Listed below are the formation energy, volume per atom and net spin moment per atom of 7 crystals of space group C2/m that contain molybdenum, as calculated with PBEsol using VASP 6.6.1.

| crystal | formation energy (eV/atom) | volume per atom (Å³) | net moment per atom (μB) |
|---|---|---|---|
| Au4Mo | 0.243 | 16.657 | 0.00 |
| In3WMo2O12 | -1.842 | 12.040 | 0.06 |
| WMoO5 | -2.077 | 13.146 | 0.14 |
| Ti2NbMoO8 | -2.718 | 10.868 | 0.15 |
| BaMoAs2O8 | -1.795 | 15.052 | 0.16 |
| V3MoO8 | -2.343 | 10.000 | 0.33 |
| Cr3Mo4N7 | -0.465 | 9.310 | 0.52 |

The largest volume per atom in the table is found for Au4Mo, at 16.657 Å³, and the smallest for Cr3Mo4N7, at 9.310 Å³. In general, a larger net spin moment per atom is accompanied by a smaller volume per atom. One deviation from the trend is found when BaMoAs2O8 is compared with In3WMo2O12: with a larger net spin moment per atom (0.16 μB against 0.06 μB), BaMoAs2O8 nevertheless has a volume per atom that is larger (15.052 Å³ against 12.040 Å³).